For 18 crystals that contain iridium, the table gives the net spin moments per atom. These are calculated values, obtained with LDA in SIESTA. Structure relaxation had been done separately, with PBEsol. Note that the mean atomic mass comes from the formula alone, not from the calculations.

| crystal | net moment per atom (μB) | mean atomic mass (u) |
|---|---|---|
| MnAl5Co2PtIr (Pm) | 0.07 | 70 |
| Mn3Co2IrGe6 (Cmmm) | 0.39 | 76 |
| Co6Ir (P-3m1) | 1.29 | 78 |
| Co5Ir (Cmmm) | 1.11 | 81 |
| Mn3CoIr2Ge6 (Cmmm) | 0.41 | 87 |
| Co2NiIr (P3m1) | 0.96 | 92 |
| Co3Ir (P-6m2) | 0.00 | 92 |
| CrIr3Si4 (R3) | 0.08 | 93 |
| MnCrIr6Si8 (R3) | 0.17 | 93 |
| MnIrGe2 (P6/mmm) | 0.42 | 98 |
| Fe3NiPtIr (P4mm) | 1.70 | 102 |
| Fe3Ni5Pt3Ir (Pmmm) | 1.10 | 103 |
| Co2Ir (P-3m1) | 1.01 | 103 |
| YCo3Ir2 (P6/mmm) | 0.69 | 108 |
| MnIr (P4/mmm) | 0.00 | 124 |
| Fe3NiPt3Ir (P2/m) | 1.28 | 125 |
| InFe3Ir4 (Pmmm) | 1.51 | 131 |
| NiIr3 (Cu3Au type) | 0.31 | 159 |

With almost equal mean atomic mass (92 u for Co2NiIr, 93 u for MnCrIr6Si8), these two still differ clearly in net spin moment per atom: 0.96 μB against 0.17 μB. The mean atomic mass and the net spin moment per atom do not show any clear connection across these crystals. Crystals that contain iron, 4 in this table, average 1.40 μB in net spin moment per atom, while the others average 0.49 μB.